This section reports calculated elastic constant C11 and minimum optical phonon frequency for 21 crystals of space group R3m. All values were obtained with MACE-MPA-0 as implemented in MACE.

| crystal | C11 (GPa) | min. optical phonon at Γ (cm⁻¹) |
|---|---|---|
| ZnSnSeS | 51.0 | 27.8 |
| Mg4CdTe5 | 53.2 | 22.0 |
| SnPb4Te2Se3 | 68.8 | 12.7 |
| Al2In3Sb4P | 79.7 | 28.3 |
| In7Sb3P4 | 82.7 | 20.6 |
| Zn5TeSe2S2 | 86.6 | 32.4 |
| Al2GaIn4As7 | 94.6 | 25.1 |
| InTlP2 | 95.3 | 45.7 |
| Al5As2P2N | 105.3 | 54.7 |
| GaIn6P7 | 113.0 | 31.2 |
| BeGeAsP | 136.1 | 85.7 |
| Al4NiCu2 | 158.7 | 63.6 |
| AlInHgO4 | 186.6 | 40.0 |
| Co2Ni2PtSi10 | 239.4 | 35.2 |
| Ti7NbC4 | 252.6 | 171.4 |
| HfNbSiC | 269.5 | 123.4 |
| SrTiO3 | 271.5 | 105.2 |
| VBC2 | 283.0 | 97.7 |
| Ti5AlRuC3 | 340.1 | 63.6 |
| Ni2CuRu | 364.1 | 90.1 |
| TaMnB4 | 517.6 | 172.0 |

The minimum optical phonon frequency ranges from 12.7 cm⁻¹ for SnPb4Te2Se3 to 172.0 cm⁻¹ for TaMnB4. A higher elastic constant C11 mostly goes together with a higher minimum optical phonon frequency in this table. One departure from the trend concerns Ti5AlRuC3 and Ti7NbC4. With an elastic constant C11 of 340.1 GPa, Ti5AlRuC3 lies above Ti7NbC4 at 252.6 GPa, but its minimum optical phonon frequency, 63.6 cm⁻¹, is lower than that of Ti7NbC4, 171.4 cm⁻¹. Another exception is found for In7Sb3P4 and ZnSnSeS. Although In7Sb3P4 has the higher elastic constant C11, at 82.7 GPa against 51.0 GPa, its minimum optical phonon frequency of 20.6 cm⁻¹ is lower than the 27.8 cm⁻¹ obtained for ZnSnSeS. The calculations give no indication of whether each of these crystals can be produced. Some of them have so far been described only in theory.